**Table of density and mean nearest-neighbour distance, crystals of space group Pmm2 that contain phosphorus**

This table covers 19 crystals of space group Pmm2 that contain phosphorus. The columns give density and mean nearest-neighbour distance, calculated with PBE in VASP. Unlike the other values, the mean atomic mass is fixed by the formula.

\begin{tabular}{lrrr}
\hline
crystal & density (g/cm³) & mean atomic mass (u) & mean nearest-neighbour distance (Å) \\
\hline
In2SbP & 5.08 & 95.6 & 2.70 \\
SrPbPI & 4.13 & 113.2 & 2.91 \\
TaWMo2P4 & 9.47 & 85.1 & 2.48 \\
Ga4Sb3P & 5.10 & 84.4 & 2.54 \\
Ga2In2As3P & 5.03 & 78.1 & 2.52 \\
AlSb3As2P2 & 5.17 & 75.5 & 2.58 \\
BaPbPI & 4.25 & 125.6 & 3.00 \\
Ta2AsP & 11.57 & 116.9 & 2.56 \\
Ga3InAs3P & 4.94 & 72.5 & 2.46 \\
In4BiSbP2 & 5.54 & 106.5 & 2.72 \\
AlGa3Sb2P2 & 4.46 & 67.7 & 2.49 \\
TaNbMo2P4 & 8.03 & 73.7 & 2.49 \\
SrHgPI & 5.19 & 111.5 & 2.86 \\
AlGa3As2P2 & 4.18 & 56.0 & 2.42 \\
Al3GaAsP3 & 3.07 & 39.8 & 2.40 \\
Al2In2SbAs2P & 4.49 & 73.3 & 2.53 \\
Cd4PTe2Br & 4.99 & 102.0 & 2.65 \\
Zn3Sn2PbAs3P3 & 5.27 & 79.9 & 2.48 \\
AlAuPt10AsP & 16.91 & 162.9 & 2.54 \\
\hline
\end{tabular}

A larger mean nearest-neighbour distance mostly goes with a higher mean atomic mass. In4BiSbP2 and AlAuPt10AsP break the trend. The mean nearest-neighbour distance is larger for In4BiSbP2 (2.72 Å) than for AlAuPt10AsP (2.54 Å). The mean atomic mass is lower for In4BiSbP2 (106.5 u) than for AlAuPt10AsP (162.9 u). A further exception follows. Al2In2SbAs2P has a larger mean nearest-neighbour distance than TaWMo2P4 (2.53 Å against 2.48 Å). Its mean atomic mass is lower (73.3 u against 85.1 u).